### Crystals that contain silicon: calculated Young's modulus, bulk modulus and formation energy

The values below are Young's modulus, bulk modulus and formation energy of 11 crystals that contain silicon, computed with PET-OMat-S as implemented in UPET.

```
crystal      structure  Young's modulus (GPa)  bulk modulus (GPa)  formation energy (eV/atom)
VWSi4             Amm2                    246              181.72                       -0.19
IrRuSiGe        Pmn2_1                    236              199.94                       -0.44
PdMoSi2           P2_1                    176              165.24                       -0.38
Ti3WSi2Ge2          Pm                    152              144.89                       -0.33
Si14GeSn         P-42m                    136               80.51                        0.04
Ni2Pt4SiGe2       Amm2                    128              172.21                       -0.45
Ti2NiRuSi2        R-3m                    115              142.81                       -0.37
CoRuSi2Ge2        R-3m                    103              142.31                       -0.18
Ga2SiS           I-42d                     94               59.81                       -0.27
Al8Si3C3          C2/m                     88               92.39                        0.17
Si2Sn3             R3m                     64               46.31                        0.17
```

Most crystals with a higher bulk modulus show a lower formation energy, although the pattern is not strict. The tendency does not hold for VWSi4 and Ti2NiRuSi2. With 181.72 GPa against 142.81 GPa, VWSi4 leads in bulk modulus, while its formation energy of -0.19 eV/atom is higher than the -0.37 eV/atom of Ti2NiRuSi2. A further exception is CoRuSi2Ge2, which has a higher bulk modulus than Ga2SiS (142.31 GPa against 59.81 GPa) but a higher formation energy (-0.18 eV/atom against -0.27 eV/atom).